The table lists the band gaps of 6 crystals of space group Pm, calculated with G0W0@PBEsol in VASP. Geometries come from a separate, earlier relaxation with PBE+D3(BJ). The column of mean atomic mass is fixed by the composition and does not depend on the calculations.

<table>
<tr><th>crystal</th><th>mean atomic mass (u)</th><th>band gap (eV)</th></tr>
<tr><td>VInP2Br2</td><td>64.6</td><td>0.3</td></tr>
<tr><td>WMoS4</td><td>68.0</td><td>1.2</td></tr>
<tr><td>Sn2SeS3</td><td>68.8</td><td>1.5</td></tr>
<tr><td>Mo4Te2SeS5</td><td>73.2</td><td>0.7</td></tr>
<tr><td>VInP2I2</td><td>80.3</td><td>0.3</td></tr>
<tr><td>BiSb3Te2Se4</td><td>114.5</td><td>0.4</td></tr>
</table>

A mean band gap of 1.1 eV is found for the 3 crystals that contain sulfur, compared with 0.3 eV for all others. Across the table, the band gap varies without evident dependence on the mean atomic mass.